**Mean nearest-neighbour distance, formation energy and density in crystals that contain phosphorus**

We use SevenNet to calculate, with SevenNet-0+D3(BJ), the mean nearest-neighbour distance, formation energy and density of 10 crystals that contain phosphorus. The table collects the results. The formula gives the mean atomic mass directly, independent of the calculations.

```
crystal     structure  mean atomic mass (u)  mean nearest-neighbour distance (Å)  formation energy (eV/atom)  density (g/cm³)
ScPO4        I4_1/amd                    23                                1.648                     -3.0175             3.67
NaPF4            Cmcm                    22                                1.793                     -2.3286             2.35
Li3PSe3S           Cm                    40                                2.247                     -0.8289             3.18
Al2AsP           P3m1                    40                                2.385                     -0.5013             3.09
BPS4              I-4                    28                                1.946                     -0.4262             2.58
Al2InAs2P          Cm                    58                                2.424                     -0.3863             4.12
Ga5As3P2          R3m                    64                                2.395                     -0.3425             4.86
Al2GaIn4P7        R3m                    57                                2.431                     -0.2949             4.11
CdP2           P2_1/c                    58                                2.298                     -0.0834             4.24
P2Se3          P2_1/c                    60                                2.312                     -0.0131             4.11
```

The mean nearest-neighbour distance and the mean atomic mass mostly go up together in this table. Al2GaIn4P7 and P2Se3 break the tendency. The mean nearest-neighbour distance is larger for Al2GaIn4P7 (2.431 Å, against 2.312 Å), while the mean atomic mass is lower for Al2GaIn4P7 (57 u, against 60 u). We find the largest mean nearest-neighbour distance for Al2GaIn4P7, at 2.431 Å, and the smallest mean nearest-neighbour distance for ScPO4, at 1.648 Å.

Whether all of these crystals can be made remains open, since calculations of this kind do not settle it. Some exist only on paper.